With PW91 in VASP 6.6.1, the band gap, volume per atom and density were calculated for 10 crystals of space group Pmm2. The table collects the results. The mean atomic mass is not a result of the calculations. It follows directly from the chemical formula.

```
crystal	band gap (eV)	mean atomic mass (u)	volume per atom (Å³)	density (g/cm³)
HfTiPb2O6	2.330	73.7	13.89	8.8
YScAl2N4	0.838	30.5	10.93	4.6
ZrTiPb2O6	2.328	64.9	14.26	7.6
PtIr5W6	0.000	188.3	15.33	20.4
TiSnPb2O6	1.915	67.7	13.76	8.2
AlTlAsP	0.000	84.3	25.75	5.4
AlGa3SbP3	0.471	56.4	22.85	4.1
AlInAsP	0.882	61.9	24.82	4.1
AlGaIn2SbAs3	0.000	84.1	28.01	5.0
AlGa3SbAs3	0.148	72.8	25.13	4.8
```

For the crystals that contain lead, 3 in number, the mean band gap is 2.191 eV. The rest come to 0.334 eV. Crystals with a larger volume per atom mostly have a smaller band gap, though not every pair follows this. For ZrTiPb2O6 and YScAl2N4 the tendency is reversed: volume per atom 14.26 Å³ against 10.93 Å³, band gap 2.328 eV against 0.838 eV, so ZrTiPb2O6 has the larger volume per atom but the larger band gap. In the comparison of AlInAsP with PtIr5W6, the tendency breaks down as well. The volume per atom is larger for AlInAsP (24.82 Å³) than for PtIr5W6 (15.33 Å³), but the band gap of AlInAsP, 0.882 eV, is larger than the 0.000 eV found for PtIr5W6. Densities here are usually slightly too low, because PW91 gives volumes slightly larger than measured.